Calculated effective hole mass, band gap and effective electron mass of crystals that contain zinc

Each row holds one of 6 crystals that contain zinc, together with its effective hole mass, band gap and effective electron mass. The values come from mTASK calculations run in VASP 6.6.1. For the crystal structures, a prior relaxation with r2SCAN was used.

```
crystal   structure  hole mass (mₑ)  band gap (eV)  electron mass (mₑ)
ZnSiO3          R3c            1.87           5.72               0.348
Zn3BeS4       P-43m            0.51           4.86               0.400
MgZnSe2         R3m            0.50           3.51               0.223
Zn3TeSeS       Imm2            0.35           2.68               0.189
ZnCd2O3      Cmc2_1            0.55           1.21               0.181
ZnMoN2     P6_3/mmc            0.76           0.61               0.514
```

The largest band gap in the table belongs to ZnSiO3, at 5.72 eV, and the smallest to ZnMoN2, at 0.61 eV. Sorting the entries by effective hole mass does not put them in any recognisable order of band gap.